Computed density and volume per atom of crystals that contain tellurium

The table below contains 9 crystals that contain tellurium. For each of them it gives the density and volume per atom, which were calculated with PET-OMat-S using UPET.

```
crystal      structure  density (g/cm³)  volume per atom (Å³)
HgPb2Te2Se       P-3m1             8.35                  31.5
MgPb2TeO6        Fm-3m             8.35                  13.2
CdHg4Te5         I-4m2             6.98                  36.9
ZnCd2TeSe2       P-3m1             6.68                  23.9
Sn3TeSeS          P3m1             5.77                  28.6
NbTeS            F-43m             5.61                  24.9
Cd3Te2S             Cm             5.29                  32.7
Zn2Cd2TeS3        P3m1             4.76                  25.3
Al3AgAs2Te2      P-4m2             4.52                  27.3
```

The volume per atom does not follow the density in any clear way here. Density is the mean atomic mass divided by the volume per atom. With the mass in u and the volume in Å³, multiplying by 1.6605 gives the density in g/cm³.